## Table of maximum zone-centre phonon frequency without LO shift, Debye temperature and elastic constant C33 for crystals of space group P-6m2

For 18 crystals of space group P-6m2, the maximum zone-centre phonon frequency without LO shift, Debye temperature and elastic constant C33 were calculated with MACE-MPA-0 using MACE 0.3.16, and the results are collected below.

| crystal | max. phonon at Γ, no LO shift (cm⁻¹) | elastic Debye temperature (K) | C33 (GPa) |
|---|---|---|---|
| InAgSn2 | 136.9 | 118.02 | 59 |
| Mn2TeSe | 162.5 | 236.91 | 72 |
| Sr2Au2AsP | 175.5 | 232.49 | 75 |
| MgAg6P4 | 227.0 | 120.05 | 98 |
| Cu3Ag3Sn2 | 163.3 | 203.98 | 127 |
| Mg2PCl | 305.5 | 321.12 | 127 |
| La2InBiO6 | 589.9 | 315.55 | 146 |
| Sc2Se2S | 391.8 | 262.07 | 157 |
| Mn4AlGaC2 | 488.0 | 534.25 | 203 |
| Ga2CO | 473.3 | 446.79 | 210 |
| Fe2CoPt | 208.1 | 286.37 | 250 |
| ScAlIn2O6 | 709.0 | 516.59 | 257 |
| InNi6Sn | 238.8 | 368.45 | 274 |
| NbNi6Mo | 235.8 | 451.48 | 351 |
| Al2InCuO4 | 722.7 | 553.14 | 393 |
| ZrWC2 | 562.1 | 527.81 | 410 |
| AlGaAg2O4 | 658.9 | 447.93 | 439 |
| W2P3 | 471.2 | 383.17 | 478 |

The maximum zone-centre phonon frequency without LO shift is highest for Al2InCuO4, at 722.7 cm⁻¹, and lowest for InAgSn2, at 136.9 cm⁻¹. A higher Debye temperature mostly goes with a higher maximum zone-centre phonon frequency without LO shift, though not in every case.

NbNi6Mo runs against this trend: its Debye temperature is higher than that of La2InBiO6 (451.48 K against 315.55 K), yet its maximum zone-centre phonon frequency without LO shift is lower (235.8 cm⁻¹ against 589.9 cm⁻¹). Mn2TeSe and MgAg6P4 likewise deviate from the trend. With 236.91 K, the Debye temperature of Mn2TeSe is higher than the 120.05 K of MgAg6P4, but the maximum zone-centre phonon frequency without LO shift of Mn2TeSe is lower: 162.5 cm⁻¹ against 227.0 cm⁻¹. Mg2PCl and La2InBiO6 have nearly the same Debye temperature, 321.12 K and 315.55 K, but their maximum zone-centre phonon frequency without LO shift differs clearly, 305.5 cm⁻¹ against 589.9 cm⁻¹.